Calculated formation energy, effective electron mass and minimum direct gap of crystals that contain hydrogen

PBE+D3(BJ) calculations performed in VASP provide the formation energy, effective electron mass and minimum direct gap of the 10 crystals that contain hydrogen collected here. Unlike the other columns, the mean atomic mass is determined by the formula alone and was not calculated.

```
crystal            mean atomic mass (u)  formation energy (eV/atom)  electron mass (mₑ)  minimum direct gap (eV)
ScH4NF4 (I4/mcm)                   13.9                      −2.129               0.607                    6.048
AlHO2 (Cmc2_1)                     15.0                      −2.370               0.426                    5.475
LiH3CO3 (Pna2_1)                    8.7                      −1.285               3.029                    5.211
LiSiH3O3 (Pna2_1)                  10.8                      −1.405               1.179                    4.907
SrH4O3 (Pmc2_1)                    17.5                      −1.618               0.482                    4.485
LiGeH3O3 (Pna2_1)                  16.3                      −1.132               1.033                    3.950
CdPtH6 (R-3m)                      39.2                       0.079               0.327                    3.396
KH2N (P4_2/ncm)                    13.8                      −0.425               0.414                    2.602
ZnCdH2F2 (Cmmm)                    36.3                      −0.909               0.340                    1.355
Li3AgAuH5 (Imm2)                   33.1                      −0.156               0.409                    1.227
```

Mean atomic mass and effective electron mass are negatively correlated in this set: crystals whose mean atomic mass is higher mostly have a smaller effective electron mass. This does not apply to every pair. LiGeH3O3 has a higher mean atomic mass than KH2N (16.3 u and 13.8 u) and nevertheless a larger effective electron mass (1.033 mₑ and 0.414 mₑ).